# Young's modulus, maximum zone-centre phonon frequency without LO shift and minimum optical phonon frequency for crystals that contain nitrogen

I computed Young's modulus, maximum zone-centre phonon frequency without LO shift and minimum optical phonon frequency for 8 crystals that contain nitrogen with PET-OMat-S, using UPET 0.3.1. The results are in the table.

\begin{tabular}{lrrrr}
\hline
crystal & structure & Young's modulus (GPa) & max. phonon at Γ, no LO shift (cm⁻¹) & min. optical phonon at Γ (cm⁻¹) \\
\hline
Ta5WC2N4 & Cm & 437.9 & 749.8 & 132.9 \\
Ni2CN & P4/mmm & 168.9 & 290.6 & -292.9 \\
ZrWSiN & R3m & 52.9 & 501.4 & 115.8 \\
V3In2N & P4\_132 & 172.5 & 440.6 & -79.5 \\
YScN2 & P4/mmm & 311.3 & 506.7 & -116.5 \\
ZrTi2VN4 & P2/m & 358.1 & 616.7 & -43.8 \\
TaMo3N4 & P-3m1 & 513.9 & 590.2 & 98.4 \\
Sc2AlGaN4 & C2/m & 286.3 & 641.3 & 133.9 \\
\hline
\end{tabular}

A higher minimum optical phonon frequency tends to go with a higher maximum zone-centre phonon frequency without LO shift, though not in every case. ZrWSiN and ZrTi2VN4 go against this. ZrWSiN has the higher minimum optical phonon frequency (115.8 cm⁻¹ against -43.8 cm⁻¹), yet its maximum zone-centre phonon frequency without LO shift is lower: 501.4 cm⁻¹ against 616.7 cm⁻¹. Sc2AlGaN4 has the highest minimum optical phonon frequency in the table, 133.9 cm⁻¹. Ni2CN has the lowest, -292.9 cm⁻¹.

In this table I list a negative frequency where the mode is imaginary. An imaginary mode means the structure is not stable in this form. Whether each of these crystals can be made is open. Calculations of this kind do not answer it, and some crystals are purely theoretical.